Crystals that contain selenium: calculated band gap, density and formation energy

Using VASP with r2SCAN, the band gap, density and formation energy were calculated for 9 crystals that contain selenium, and the table below presents them side by side.

| crystal | band gap (eV) | density (g/cm³) | formation energy (eV/atom) |
|---|---|---|---|
| Be3HgSe2S2 (Pmm2) | 1.83 | 5.09 | −0.795 |
| K5AgSe3 (P-62m) | 1.44 | 2.73 | −1.011 |
| Zn2TeSe (R3m) | 1.04 | 5.47 | −0.677 |
| ZrHfSi2Se8 (C222) | 0.74 | 5.01 | −0.704 |
| ZrSnSe2S2 (Cm) | 0.25 | 4.67 | −1.010 |
| InCdAgSe3 (Cm) | 0.17 | 5.57 | −0.588 |
| GeSn3Se4 (P4/mmm) | 0.00 | 5.96 | −0.322 |
| NaCu4SeS3 (P3m1) | 0.00 | 4.82 | −0.476 |
| NaCu4Se3 (P4/mmm) | 0.00 | 5.84 | −0.390 |

Crystals with a larger band gap tend to have a lower formation energy, although this is a tendency rather than a strict rule. A counterexample is provided by Zn2TeSe, whose band gap of 1.04 eV is larger than the 0.25 eV of ZrSnSe2S2, while its formation energy (−0.677 eV/atom) is nevertheless higher than the −1.010 eV/atom of ZrSnSe2S2.